**Crystals of two elements: Fermi velocity, volume per atom and maximum zone-centre phonon frequency without LO shift**

This entry collects Fermi velocity, volume per atom and maximum zone-centre phonon frequency without LO shift for 15 crystals of two elements. None of the values is measured: I calculated all of them in CP2K with LDA.

| crystal | structure | mean Fermi velocity (×10⁵ m/s) | volume per atom (Å³) | max. phonon at Γ, no LO shift (cm⁻¹) |
|---|---|---|---|---|
| GeAs | rock salt | 14.8 | 18.7 | 54.9 |
| SiGe | I-4m2 | 13.3 | 16.3 | 251.8 |
| ZrS | rock salt | 8.7 | 16.8 | 270.5 |
| AlAg | P-3m1 | 8.6 | 15.9 | 335.8 |
| ZrP | rock salt | 8.4 | 17.6 | 340.7 |
| SiC | Pmma | 7.5 | 10.4 | 1101.8 |
| ScSe | rock salt | 7.0 | 19.1 | 257.8 |
| ZrSb | rock salt | 6.3 | 23.6 | 208.9 |
| MnS | rock salt | 6.1 | 14.7 | 280.1 |
| ZrTe2 | CdI2 type | 5.3 | 28.5 | 223.0 |
| CoBi | NiAs type | 4.0 | 17.9 | 222.6 |
| LaHg | CsCl type | 3.8 | 27.7 | 81.6 |
| TiAl | P4/nmm | 2.7 | 15.6 | 282.4 |
| AlFe3 | Fm-3m | 2.6 | 11.0 | 376.6 |
| Ni3P | Cu3Au type | 2.3 | 10.0 | 327.5 |

The Fermi velocity ranges from 2.3 ×10⁵ m/s for Ni3P to 14.8 ×10⁵ m/s for GeAs. Between Fermi velocity and volume per atom there is no evident link in these data.